For 11 crystals of space group Cm, volume per atom and density were calculated with PBEsol in GPAW and are given in the table. The mean atomic mass came from the formula, not from the calculations.

<table>
<tr><th>crystal</th><th>volume per atom (Å³)</th><th>density (g/cm³)</th><th>mean atomic mass (u)</th></tr>
<tr><td>Hg4TeSe2S</td><td>28.627</td><td>8.1</td><td>140.0</td></tr>
<tr><td>Si3GeSn6</td><td>28.453</td><td>5.1</td><td>86.9</td></tr>
<tr><td>Ge2Sb2Te3S2</td><td>27.561</td><td>5.6</td><td>92.9</td></tr>
<tr><td>Al4Ga2Sb3As3</td><td>25.811</td><td>4.5</td><td>69.8</td></tr>
<tr><td>Zn2CdHgP2BrCl</td><td>25.098</td><td>5.1</td><td>77.6</td></tr>
<tr><td>Ge5Sn</td><td>24.717</td><td>5.4</td><td>80.3</td></tr>
<tr><td>Ge7Sn3C2</td><td>20.591</td><td>6.0</td><td>74.0</td></tr>
<tr><td>TaW3Si5</td><td>14.362</td><td>11.2</td><td>97.0</td></tr>
<tr><td>Ti3NbSi8</td><td>14.148</td><td>4.5</td><td>38.4</td></tr>
<tr><td>MgSiO3</td><td>9.958</td><td>3.3</td><td>20.1</td></tr>
<tr><td>FeCo2NiB2</td><td>8.556</td><td>8.2</td><td>42.3</td></tr>
</table>

Of the crystals listed, Hg4TeSe2S had the largest volume per atom, 28.627 Å³, and FeCo2NiB2 the smallest volume per atom, 8.556 Å³. On the whole, a higher mean atomic mass went with a larger volume per atom in this table. TaW3Si5 and Al4Ga2Sb3As3 did not fit the tendency. TaW3Si5 had the higher mean atomic mass, 97.0 u against 69.8 u, and still the smaller volume per atom, 14.362 Å³ against 25.811 Å³. Of the crystals listed, 4 contain germanium. Their mean volume per atom was 25.331 Å³, that of the others 18.080 Å³. The calculations did not settle whether all of these crystals can be made, and some have never been made.